# Computed volume per atom and density of states near the Fermi level for selected crystals of three elements

The table below listed the volume per atom and density of states near the Fermi level of 10 crystals of three elements, all calculated with PBEsol in VASP.

```
crystal,structure,volume per atom (Å³),DOS within 0.2 eV of the Fermi level (states/eV per atom)
SrBi2Se6,P-31m,30.8,0.5
In2TeS2,I4/mmm,23.0,0.8
TaWSi2,R-3m,16.0,0.7
HfNiGe2,Pmn2_1,15.6,0.4
Cu2AgSn,Pmm2,15.4,0.3
TiGaCu2,Heusler,13.1,0.4
TiVSi4,F222,13.1,0.3
FeNi2Pt,Pmm2,12.0,1.0
Nb2VN3,I4/mmm,9.9,0.6
FeCoB2,I-4m2,7.7,0.6
```

At one end of the range stood SrBi2Se6, with a volume per atom of 30.8 Å³, the largest volume per atom in the table. At the other end stood FeCoB2, with 7.7 Å³. Comparing the columns for density of states near the Fermi level and volume per atom revealed no clear tendency in either direction.